**Point defects in crystals that contain barium: defect formation energy, maximum shift of a host atom, maximum atomic spin moment and maximum gap near the Fermi level**

The defect formation energy, maximum shift of a host atom, maximum atomic spin moment and maximum gap near the Fermi level of 9 point defects in crystals that contain barium are given in the table below. None of these values is measured: each was calculated with PBE in Quantum ESPRESSO.

| crystal | crystal structure | defect | defect formation energy (eV) | max. shift of a host atom (Å) | max. spin moment of an atom (μB) | max. gap near the Fermi level (eV) |
|---|---|---|---|---|---|---|
| BaF2 | fluorite | F vacancy, cell of 23 atoms | 0.6 | 0.02 | 0.03 | 5.207 |
| BaPdF4 | I4/mcm | Ba vacancy, cell of 23 atoms | 9.7 | 0.37 | 0.30 | 1.507 |
| BaSr2P2O8 | R-3m | P vacancy, cell of 25 atoms | 13.0 | 1.76 | 0.20 | 0.519 |
| BaTiSi3O9 | P-6c2 | Ba interstitial, cell of 29 atoms | 0.7 | 0.13 | 0.82 | 4.069 |
| BaSrF4 | R-3m | F vacancy (4-fold site), cell of 23 atoms | 6.4 | 0.03 | 0.03 | 4.923 |
| Ba2ZrO4 | I4/mmm | Ba vacancy, cell of 34 atoms | 7.4 | 0.28 | 0.22 | 3.265 |
| BaTiO3 | P4mm | Ti interstitial, −1% biaxial strain in the (001) plane, cell of 41 atoms | 3.8 | 0.57 | 0.77 | 1.989 |
| BaSrTi2O6 | P4/mmm | Ti vacancy, cell of 29 atoms | 14.2 | 0.23 | 0.54 | 1.692 |
| BaZrO3 | I4/mcm | Ba vacancy, cell of 29 atoms | 8.3 | 0.17 | 0.13 | 3.182 |

Broadly speaking, the maximum gap near the Fermi level falls as the maximum shift of a host atom rises, though there are some exceptions. The Ba vacancy in Ba2ZrO4 and the Ti vacancy in BaSrTi2O6 are a case where the tendency fails, since the Ba vacancy in Ba2ZrO4 has the larger maximum shift of a host atom (0.28 Å compared with 0.23 Å) but a maximum gap near the Fermi level that is larger (3.265 eV compared with 1.692 eV). The P vacancy in BaSr2P2O8 comes out with the largest maximum shift of a host atom in the table, 1.76 Å, whilst the F vacancy in BaF2 has the smallest maximum shift of a host atom, 0.02 Å. The defect energies are for neutral defects, with atoms exchanged with the pure elements.